Calculated electron affinity, ionisation energy and band gap for films that contain germanium

The table lists 18 films that contain germanium with their electron affinity, ionisation energy and band gap. Every value comes from my r2SCAN calculations in the unnamed plane-wave code. The atomic positions and cells were taken from a prior PBEsol relaxation.

```
crystal	crystal structure	film	electron affinity (eV)	ionisation energy (eV)	band gap (eV)
Si2Ge3Sn(11-20)	P3m1	4.0 Å, H-capped	2.8	5.1	2.30
SiGe(100)	C2/c	9.6 Å, H-capped	3.5	4.8	1.33
Si5Ge4C(100)	Imm2	3.7 Å	4.4	5.3	0.84
Si4GeC(11-20)	P3m1	3.6 Å	4.4	5.1	0.73
SiGeSn2(11-20)	R3m	4.2 Å, H-capped	3.2	5.1	1.95
GeSn3C2(11-20)	P3m1	7.5 Å	4.2	4.6	0.40
GeTe(001)	P4/nmm	4.4 Å	3.9	4.4	0.51
Ge3Sn(110)	C2/m	11.9 Å, H-capped	3.8	4.5	0.73
Hf2CoCuGe2(11-20)	R3m	4.1 Å	3.8	4.1	0.21
GeSn4Te2S3(010)	R3m	8.3 Å	3.7	4.7	0.98
SiGe2C(11-20)	P3m1	7.0 Å	4.3	4.7	0.33
SiGe2Sn(11-20)	P3m1	8.2 Å, H-capped	3.4	4.8	1.48
SiGeSn(11-20)	P3m1	6.2 Å, H-capped	3.2	4.8	1.60
SiGe2Pb(11-20)	P3m1	4.2 Å	4.5	5.0	0.49
Si3GeSnC3(11-20)	R3m	6.7 Å	4.3	4.7	0.40
Si3GeC(010)	Cm	7.1 Å	4.9	5.0	0.15
Ge2Sn(11-20)	P3m1	8.5 Å, H-capped	3.6	4.6	1.00
GeSn(11-20)	P3m1	4.3 Å, H-capped	3.3	5.1	1.76
```

As far as I can see, electron affinity tends to drop as band gap rises in this set. I'd point out Si5Ge4C(100) and Hf2CoCuGe2(11-20) as a counterexample. Si5Ge4C(100) has a band gap of 0.84 eV and Hf2CoCuGe2(11-20) one of 0.21 eV, while their electron affinities are 4.4 eV and 3.8 eV, so the electron affinity of Si5Ge4C(100) is larger. A further case is Si4GeC(11-20) compared with GeSn3C2(11-20). With 0.73 eV against 0.40 eV, Si4GeC(11-20) has a larger band gap, though its electron affinity is larger, at 4.4 eV for Si4GeC(11-20) and 4.2 eV for GeSn3C2(11-20).